Table 1 gives calculated values of elastic constant C12, elastic constant C44 and density for 15 crystals that contain tellurium. The calculations used Stillinger-Weber and were run in LAMMPS.

| crystal | structure | C12 (GPa) | C44 (GPa) | density (g/cm³) |
|---|---|---|---|---|
| Zn5CdTeS5 | P3m1 | 86 | 24.06 | 4.568 |
| Zn7CdTe2S6 | P3m1 | 87 | 28.09 | 4.646 |
| Zn2TeS | P-4m2 | 60 | 37.83 | 4.976 |
| Cd4TeS3 | P3m1 | 35 | 30.94 | 5.202 |
| Zn3Te2S | P3m1 | 72 | 25.58 | 5.248 |
| Zn8TeSe7 | R3m | 58 | 24.33 | 5.294 |
| Zn6TeSe5 | R3 | 50 | 29.12 | 5.316 |
| Zn4TeSe3 | P3m1 | 64 | 24.74 | 5.349 |
| Zn2Cd2Te3Se | P3m1 | 37 | 21.93 | 5.760 |
| Cd2HgTe2S | P3m1 | 32 | 19.75 | 6.433 |
| Zn3Hg3TeSe2S3 | P31m | 52 | 24.21 | 6.561 |
| Cd4Hg2Te3Se3 | P3m1 | 34 | 19.36 | 6.623 |
| Cd4Hg4Te7Se | P3m1 | 33 | 16.17 | 6.990 |
| Hg4TeS3 | P3m1 | 48 | 18.52 | 7.908 |
| Hg3Te2S | I-4m2 | 34 | 20.20 | 8.046 |

Crystals with a higher elastic constant C44 tend to have a lower density. The trend does not hold for Zn6TeSe5 relative to Zn5CdTeS5. The elastic constant C44 is higher for Zn6TeSe5 (29.12 GPa) than for Zn5CdTeS5 (24.06 GPa). The density of Zn6TeSe5 (5.316 g/cm³) is nonetheless higher than that of Zn5CdTeS5 (4.568 g/cm³).